### Shear modulus and mean nearest-neighbour distance for crystals that contain lithium

The table lists the shear modulus and mean nearest-neighbour distance of 8 crystals that contain lithium, calculated with PBE in VASP.

```
crystal      structure  shear modulus (GPa)  mean nearest-neighbour distance (Å)
Cs2Li2Br3Cl       P4mm                    6                                 2.80
LiInS           P4/mmm                   18                                 2.56
LiZn2Au        Heusler                   24                                 2.70
Li8SeS3          Pm-3m                   31                                 2.49
NaLiCu2O4          P-1                   34                                 1.95
Li3N            P6/mmm                   35                                 2.02
Li7Cu2N3          R-3m                   41                                 1.99
Li4Zn3CdP4       P-43m                   46                                 2.50
```

Mean nearest-neighbour distance and shear modulus mostly run opposite: a larger mean nearest-neighbour distance usually means a lower shear modulus. This does not hold for Li4Zn3CdP4 and NaLiCu2O4. The mean nearest-neighbour distance of Li4Zn3CdP4, 2.50 Å, exceeds the 1.95 Å of NaLiCu2O4, but the shear modulus of Li4Zn3CdP4 is higher: 46 GPa against 34 GPa. Mean nearest-neighbour distance: maximum 2.80 Å (Cs2Li2Br3Cl), minimum 1.95 Å (NaLiCu2O4).